## Maximum shift of a host atom and defect formation energy of point defects in crystals that contain cobalt

For 16 point defects in crystals that contain cobalt, the table gives the maximum shift of a host atom and defect formation energy. The calculations used PET-OMat-S as implemented in UPET.

```
crystal	crystal structure	defect	max. shift of a host atom (Å)	defect formation energy (eV)
CoCuSi4	R-3m	Co interstitial, cell of 25 atoms	2.328	-0.563
TiNbCo4	F-43m	Ti-on-Co antisite, cell of 24 atoms	0.097	-0.009
CoNiCu4	R-3m	Ni vacancy, cell of 23 atoms	0.152	0.075
FeCo	CsCl type	Co-on-Fe antisite, cell of 32 atoms	0.027	0.173
In2Co3S2	R-3m	H interstitial, cell of 29 atoms	0.211	0.328
TaCo4Mo	F-43m	Co-on-Mo antisite, cell of 24 atoms	0.121	0.364
KIn9Co2	P6/mmm	Co vacancy, cell of 23 atoms	0.139	0.383
NbAlCo2	Heusler	H interstitial, cell of 33 atoms	0.150	0.436
Al3CoNi2	Cmmm	Ni vacancy, cell of 23 atoms	0.083	1.010
AlFeCo2	Heusler	Fe-on-Al antisite, cell of 32 atoms	0.028	1.302
CaZrCo4Si4	C2/m	Si-on-Co antisite (site 1 of 2), cell of 30 atoms	0.151	1.339
Co2P	I4/mmm	Co vacancy, +1.5% biaxial strain in the (001) plane, cell of 23 atoms	0.045	1.377
Mg2Co3Ni3C2	P-4m2	Co-on-Mg antisite (next to 4 Co and 8 Ni), cell of 40 atoms	0.145	1.849
LaAl4Co	Pmma	Al-on-Co antisite, cell of 24 atoms	0.199	2.319
Nb4CoP	P4/mcc	Co vacancy, cell of 23 atoms	0.054	2.497
CoIrSi4	P4/mmm	Si-on-Co antisite, cell of 24 atoms	0.167	2.531
```

The maximum shift of a host atom and the defect formation energy show no clear relation in this table. At 2.531 eV, the defect formation energy of the Si-on-Co antisite in CoIrSi4 is the highest in the set. The defect formation energy of the Co interstitial in CoCuSi4 is the lowest, at -0.563 eV. The defects carry no charge. Their energies refer to atoms exchanged with the pure elements.